Table of elastic constant C13, elastic constant C12, Poisson's ratio and elastic constant C33, crystals that contain indium

Listed: elastic constant C13, elastic constant C12, Poisson's ratio and elastic constant C33 of 9 crystals that contain indium. All values were calculated with MACE-MPA-0 in MACE. Calculations of this kind do not show whether all of these crystals can be made. Some of them exist only on paper.

```
crystal,structure,C13 (GPa),C12 (GPa),Poisson's ratio,C33 (GPa)
AlGa2InO6,P-3m1,106,174.92,0.3216,273.3
Zn4AlInO7,P6_3/mmc,100,114.81,0.3439,244.2
GaIn3Cd2O8,R-3m,86,105.26,0.3418,207.0
In3Ir2,P-3m1,83,89.10,0.3247,217.3
Al2In4PN5,P3m1,77,79.82,0.3181,203.9
InNiSn,I4/mmm,42,46.96,0.3521,152.2
ScInBi2O6,R3,40,88.02,0.3072,118.3
Y2InTl5,I4/mmm,39,25.52,0.2998,70.9
AlIn4Sb2As3,R3m,29,34.61,0.3171,87.8
```

The elastic constant C33 and the elastic constant C13 tend to increase together. Against the tendency, the elastic constant C13 of In3Ir2 is lower than that of GaIn3Cd2O8 (83 GPa against 86 GPa), although In3Ir2 has the higher elastic constant C33 (217.3 GPa against 207.0 GPa). The elastic constant C13 of AlGa2InO6, 106 GPa, is the highest elastic constant C13 in the table. At the other end stands AlIn4Sb2As3 with 29 GPa. Split by whether they contain oxygen, the crystals give mean elastic constants C13 of 83 GPa (4 crystals) and 54 GPa (the rest).